## Table of gap between filled and empty levels, maximum atomic spin moment, defect formation energy and maximum shift of a host atom for point defects in crystals that contain lanthanum

The table below lists the gap between filled and empty levels, maximum atomic spin moment, defect formation energy and maximum shift of a host atom of 10 point defects in crystals that contain lanthanum. All values were calculated with PBEsol in VASP 6.6.1.

| crystal | crystal structure | defect | gap between filled and empty levels (eV) | max. spin moment of an atom (μB) | defect formation energy (eV) | max. shift of a host atom (Å) |
|---|---|---|---|---|---|---|
| BaLaAlO4 | I4mm | Ba vacancy, cell of 34 atoms | 0.000 | 0.166 | 8.080 | 0.1 |
| LaYH2O4 | Pm | H interstitial, cell of 33 atoms | 0.974 | 0.251 | 2.123 | 0.1 |
| LaGaO3 | R-3c | Ga vacancy, cell of 29 atoms | 0.000 | 0.325 | 8.870 | 0.2 |
| LaCuO2 | R-3m | La vacancy, cell of 31 atoms | 0.000 | 0.202 | 10.941 | 0.3 |
| LiLa4AuO8 | Cmmm | H interstitial, cell of 29 atoms | 0.273 | 0.410 | 0.506 | 0.3 |
| LaYTa2O8 | C2 | Ta vacancy (site 1 of 2), cell of 23 atoms | 0.000 | 0.879 | 17.145 | 0.4 |
| LaNbO4 | I4_1/a | La vacancy, cell of 23 atoms | 0.000 | 0.386 | 14.830 | 0.4 |
| LaLuTa2O8 | C2 | La-on-Ta antisite (site 1 of 2), cell of 24 atoms | 0.400 | 0.397 | 4.471 | 0.5 |
| La3Al3N2O6 | Cm | Al vacancy (3-fold site), cell of 27 atoms | 0.198 | 0.262 | 7.818 | 1.7 |
| LaSc2BiO6 | R3 | Bi interstitial, cell of 31 atoms | 0.277 | 0.306 | 5.956 | 2.2 |

Crystals with a larger gap between filled and empty levels tend to have a lower defect formation energy. Compare the La-on-Ta antisite in LaLuTa2O8 with the H interstitial in LiLa4AuO8. The gap between filled and empty levels is 0.400 eV for the La-on-Ta antisite in LaLuTa2O8 and 0.273 eV for the H interstitial in LiLa4AuO8. The defect formation energy, however, is 4.471 eV for the La-on-Ta antisite in LaLuTa2O8 and 0.506 eV for the H interstitial in LiLa4AuO8, so it is higher for the La-on-Ta antisite in LaLuTa2O8.

All defects considered here carry no charge. Their energies are given for exchange of atoms with the pure elements.